## Films that contain lanthanum and their density of states near the Fermi level and work function

Calculations with PBEsol, run in VASP 6.6.1, provide the density of states near the Fermi level and work function of the 11 films that contain lanthanum listed below.

| crystal | crystal structure | film | DOS within 0.2 eV of the Fermi level (states/eV per atom) | work function (eV) |
|---|---|---|---|---|
| LaCu2(11-20) | P6/mmm | 10.7 Å | 0.8 | 3.456 |
| LaNi2Si(11-20) | R-3m | 6.0 Å | 1.0 | 3.709 |
| La3Mg(111) | Cu3Au type | 5.8 Å | 1.5 | 3.177 |
| LaRu3SiSb(11-20) | P-6m2 | 8.6 Å | 1.1 | 4.037 |
| La2Sc3S5(110) | – | 9 Å, La at the surface | 0.7 | 2.597 |
| LaNi2As2(100) | P4/nmm | 4.2 Å | 0.6 | 4.032 |
| LaY2(11-20) | P-6m2 | 5.4 Å | 2.0 | 2.918 |
| LaYSb2(001) | – | 12 Å, La at the surface | 0.2 | 3.790 |
| LaMn2Ge2(101) | I4/mmm | 3.8 Å | 0.9 | 4.579 |
| LaPd2Ge2(100) | I4/mmm | 6.5 Å | 0.9 | 3.972 |
| La2Ni3(110) | Cmce | 4.4 Å | 1.0 | 2.611 |

The density of states near the Fermi level is highest for LaY2(11-20), with 2.0 states/eV per atom, and lowest for LaYSb2(001), with 0.2 states/eV per atom. Within this set, the density of states near the Fermi level does not follow the work function in any recognizable way.